We consider 6 point defects in crystals that contain oxygen. Their maximum gap near the Fermi level, distance to the site's neighbours and maximum atomic spin moment, given in the table, are results of MS2 calculations carried out in VASP.

| crystal | crystal structure | defect | max. gap near the Fermi level (eV) | mean distance to neighbours (Å) | max. spin moment of an atom (μB) |
|---|---|---|---|---|---|
| Sc3PO7 | R3m | 14.3% F | 3.81 | 1.680 | 0.24 |
| KSrCO3F | Amm2 | Bi-doped, +2% biaxial strain in the (11-20) plane, cell of 28 atoms | 2.76 | 2.618 | 0.54 |
| CaH12I2O6 | P321 | Se-doped, cell of 42 atoms | 2.35 | 2.472 | 0.49 |
| SiO2 | P4_2/mnm | P-doped, cell of 24 atoms | 1.52 | 2.075 | 0.42 |
| In2O3 | Ia-3 | Cd-doped, cell of 40 atoms | 0.95 | 2.262 | 0.10 |
| Ta2O5 | Cmmm | 25% Pd | 0.79 | 1.959 | 0.28 |

The largest maximum atomic spin moment in the table belongs to Bi-doped KSrCO3F (0.54 μB), the smallest to Cd-doped In2O3 (0.10 μB). On the whole, crystals with a larger maximum atomic spin moment also have a larger distance to the site's neighbours. The tendency does not hold in every case. Compare Ta2O5 with 25% Pd and Cd-doped In2O3: the former has the larger maximum atomic spin moment (0.28 μB against 0.10 μB), but its distance to the site's neighbours is smaller (1.959 Å against 2.262 Å).